For 9 lithium interstitials, the table gives maximum gap near the Fermi level and maximum shift of a host atom as calculated with PBEsol in GPAW.

| crystal | crystal structure | defect | max. gap near the Fermi level (eV) | max. shift of a host atom (Å) |
|---|---|---|---|---|
| GaAs | zinc blende | Li interstitial, cell of 33 atoms | 0.39 | 0.07 |
| Si5Ge | C2/m | Li interstitial, cell of 25 atoms | 0.48 | 0.09 |
| Al5InAs6 | Cm | Li interstitial, cell of 25 atoms | 1.27 | 0.11 |
| GeS2 | I-42d | Li interstitial, cell of 31 atoms | 2.16 | 0.16 |
| Zn6Te3SeS2 | P3m1 | Li interstitial, cell of 37 atoms | 0.25 | 0.22 |
| AlGaIn2S6 | R3 | Li interstitial, cell of 31 atoms | 0.93 | 0.36 |
| BaGa4Se7 | Pc | Li interstitial, cell of 25 atoms | 1.28 | 1.14 |
| LiAgSe | P2_1 | Li interstitial, cell of 25 atoms | 0.37 | 1.21 |
| Na2Te | antifluorite | Li interstitial, cell of 25 atoms | 1.81 | 2.92 |

Sorting by maximum shift of a host atom leaves the maximum gap near the Fermi level without any clear pattern. The Li interstitial in Na2Te has the largest maximum shift of a host atom, 2.92 Å, and the Li interstitial in GaAs the smallest, 0.07 Å.